**Calculated elastic constant C11, formation energy, elastic constant C44 and shear modulus of crystals of space group P3m1**

The table contains 14 crystals of space group P3m1. For each crystal it shows the elastic constant C11, formation energy, elastic constant C44 and shear modulus, calculated with PET-OMAD-S in UPET 0.3.1.

<table>
<tr><th>crystal</th><th>C11 (GPa)</th><th>formation energy (eV/atom)</th><th>C44 (GPa)</th><th>shear modulus (GPa)</th></tr>
<tr><td>Ta2NbCN2</td><td>510.54</td><td>-1.03</td><td>161.7</td><td>177.62</td></tr>
<tr><td>HfTi2CN2</td><td>461.18</td><td>-1.63</td><td>191.2</td><td>166.82</td></tr>
<tr><td>Zr2VCN2</td><td>425.26</td><td>-1.39</td><td>182.2</td><td>147.95</td></tr>
<tr><td>Al2InN3</td><td>295.15</td><td>-0.89</td><td>69.2</td><td>83.06</td></tr>
<tr><td>HfMoSi</td><td>197.35</td><td>-0.09</td><td>69.1</td><td>38.25</td></tr>
<tr><td>AlB2SbP2</td><td>184.53</td><td>-0.01</td><td>56.7</td><td>61.65</td></tr>
<tr><td>LaYS3</td><td>87.73</td><td>-2.00</td><td>37.8</td><td>17.63</td></tr>
<tr><td>BaSrHgP2</td><td>82.71</td><td>-0.74</td><td>25.8</td><td>21.77</td></tr>
<tr><td>In3SbAs2</td><td>80.88</td><td>-0.14</td><td>18.8</td><td>21.74</td></tr>
<tr><td>Zn2CdHgSe4</td><td>77.34</td><td>-0.50</td><td>17.2</td><td>19.05</td></tr>
<tr><td>ZnBeCdTe3</td><td>74.52</td><td>-0.32</td><td>17.4</td><td>20.34</td></tr>
<tr><td>Mg3Cd3Se5S</td><td>68.77</td><td>-0.90</td><td>12.0</td><td>13.44</td></tr>
<tr><td>Cd3HgTeSe3</td><td>66.53</td><td>-0.43</td><td>11.6</td><td>13.65</td></tr>
<tr><td>Zn2CdHgTe4</td><td>64.06</td><td>-0.31</td><td>14.6</td><td>16.30</td></tr>
</table>

Ta2NbCN2 has the highest shear modulus, 177.62 GPa. Mg3Cd3Se5S has the lowest, 13.44 GPa. When the crystals are compared by shear modulus, those with a higher shear modulus mostly also have a higher elastic constant C44.

The tendency does not hold for In3SbAs2 and LaYS3. For In3SbAs2, the shear modulus is 21.74 GPa and the elastic constant C44 is 18.8 GPa. For LaYS3, they are 17.63 GPa and 37.8 GPa. So In3SbAs2 has the higher shear modulus but the lower elastic constant C44. Split the table in two groups. The 3 crystals that contain carbon have a mean shear modulus of 164.13 GPa, and all others have a mean of 29.72 GPa.

Whether each of these crystals can be made is not something this kind of calculation can tell. Some of them exist only on paper.